## Computed minimum direct gap and lattice parameter a of crystals of space group P3m1 that contain sulfur

The table below lists the minimum direct gap and lattice parameter a of 9 crystals of space group P3m1 that contain sulfur, all calculated with LDA in GPAW 26.7.0. The results did not tell us which of these crystals can actually be made, and some of them have so far existed only on paper.

```
crystal,minimum direct gap (eV),a (Å)
BeSnS2,0.48,3.5001
LiInS2,0.58,3.9351
Cd4SeS3,0.67,4.1088
Zn3CdSeS3,0.72,3.8361
Al4Te2SeS,1.09,3.8279
Mo2SeS3,1.39,3.1496
MgZnCd2S4,1.56,3.9464
W2MoS6,1.63,3.1255
Mg2Zn2SeS3,1.83,3.8967
```

Mg2Zn2SeS3 gave the largest minimum direct gap of all the crystals listed (1.83 eV), and BeSnS2 gave the smallest minimum direct gap (0.48 eV). In this table, the minimum direct gap and the lattice parameter a showed no clear relation.